For 11 point defects in crystals that contain germanium, the maximum shift of a host atom and outward shift of the neighbours were calculated with rev-vdW-DF2 using Quantum ESPRESSO, and the results are given below.

```
crystal      crystal structure                                            defect  max. shift of a host atom (Å)  mean outward shift of neighbours (Å)
GeBiSbTe4                  R3m                      Bi vacancy, cell of 27 atoms                            0.3                                -0.057
GeIBr                     P3m1                I-on-Ge antisite, cell of 27 atoms                            0.5                                 0.355
GeBi2Se4                   R3m        Bi vacancy (site 2 of 2), cell of 27 atoms                            0.4                                 0.041
GaGe2SbTe5                P3m1                      Sb vacancy, cell of 35 atoms                            0.3                                -0.041
Ge4TeSe2S                   Pm  S-on-Se antisite (site 1 of 2), cell of 32 atoms                            0.1                                -0.089
GeSb2Te2Se2                R3m        Te vacancy (3-fold site), cell of 27 atoms                            0.3                                 0.210
Sc2Ge2Te5                P-3m1                      Ge vacancy, cell of 35 atoms                            0.3                                -0.011
ScGe2SbTe5                P3m1       Te vacancy (next to 3 Sb), cell of 35 atoms                            0.2                                -0.166
Ge2Sb2Te5                P-3m1       Te vacancy (next to 3 Sb), cell of 35 atoms                            0.2                                -0.147
GeSe                       R3m               Ge-on-Se antisite, cell of 32 atoms                            0.1                                -0.061
Ge2As2Te5                P-3m1                      As vacancy, cell of 35 atoms                            0.3                                -0.018
```

Among these crystals, the outward shift of the neighbours is largest for the I-on-Ge antisite in GeIBr (0.355 Å) and smallest for the Te vacancy in ScGe2SbTe5 (-0.166 Å). The outward shift of the neighbours and the maximum shift of a host atom tend to rise together: a larger outward shift of the neighbours usually goes with a larger maximum shift of a host atom. The S-on-Se antisite in Ge4TeSe2S goes against this tendency: its outward shift of the neighbours is larger than that of the Te vacancy in ScGe2SbTe5 (-0.089 Å against -0.166 Å), yet its maximum shift of a host atom is smaller (0.1 Å against 0.2 Å). The 8 crystals that contain tellurium have a mean outward shift of the neighbours of -0.040 Å, while the others have one of 0.112 Å.